### Calculated minimum direct gap, effective hole mass and effective electron mass of crystals that contain yttrium

The table lists the minimum direct gap, effective hole mass and effective electron mass of 11 crystals that contain yttrium, calculated with mBJ in VASP 6.6.1. Structural relaxation had been carried out beforehand with PBEsol.

| crystal | structure | minimum direct gap (eV) | hole mass (mₑ) | electron mass (mₑ) |
|---|---|---|---|---|
| LuYTa2O8 | P2 | 5.6 | 2.268 | 2.352 |
| YOF | R-3m | 6.6 | 2.886 | 1.401 |
| LuYO3 | P3m1 | 6.5 | 1.070 | 1.058 |
| YSc2Ga2N5 | R-3m | 2.5 | 0.830 | 0.520 |
| YScGaN3 | Imm2 | 2.5 | 0.591 | 0.466 |
| YSc2GaN4 | I4/mmm | 1.5 | 0.494 | 0.434 |
| YScAlN3 | P3m1 | 2.4 | 0.509 | 0.380 |
| YScAlN3 | I4mm | 1.4 | 0.494 | 0.368 |
| Y6ScInN8 | C2/m | 1.6 | 0.712 | 0.363 |
| YAl2InN4 | P3m1 | 2.4 | 0.676 | 0.345 |
| YGaIn2N4 | I-4 | 2.3 | 2.815 | 0.304 |

Crystals with a larger effective electron mass mostly have a larger minimum direct gap as well. Compare YSc2GaN4 with YAl2InN4: the effective electron mass is 0.434 mₑ and 0.345 mₑ respectively, so YSc2GaN4 has the larger effective electron mass, yet its minimum direct gap is smaller (1.5 eV against 2.4 eV). Averaged over the 3 crystals that contain oxygen, the effective electron mass is 1.604 mₑ, against 0.398 mₑ for the rest.